### The elastic constant C33 and volume per atom of crystals of three elements

Calculations with PET-OMat-S in UPET yield the elastic constant C33 and volume per atom of the 14 crystals of three elements in the table.

| crystal | structure | C33 (GPa) | volume per atom (Å³) |
|---|---|---|---|
| GaAuPd2 | P4_2/mmc | 200.5 | 15.88 |
| NiPtRh2 | P3m1 | 354.9 | 13.86 |
| NiRhRu | I4mm | 318.3 | 12.95 |
| Zn2CrAu | P4/mmm | 160.6 | 15.37 |
| AlCuAg2 | P3m1 | 166.8 | 15.80 |
| LiCuS | P4_2/mmc | 111.4 | 14.42 |
| YGa2Pt2 | I4/mmm | 192.2 | 18.42 |
| In2SeN | R-3m | 160.7 | 18.71 |
| CoNiRu2 | R-3m | 435.3 | 12.44 |
| Ga2GeC | P6_3/mmc | 144.1 | 14.80 |
| HfSiGe2 | P-4m2 | 118.7 | 25.05 |
| TiVC2 | P4/mmm | 587.6 | 9.55 |
| Zr2CuPt | P4/mmm | 156.2 | 18.10 |
| NbSiC2 | R3m | 381.1 | 12.47 |

On the whole, the volume per atom falls as the elastic constant C33 rises, though not in every case. An exception is YGa2Pt2: its elastic constant C33 is higher than that of LiCuS (192.2 GPa against 111.4 GPa), yet its volume per atom is larger (18.42 Å³ against 14.42 Å³). For the 3 crystals that contain carbon, the volume per atom averages 12.27 Å³. The remaining crystals average 16.45 Å³.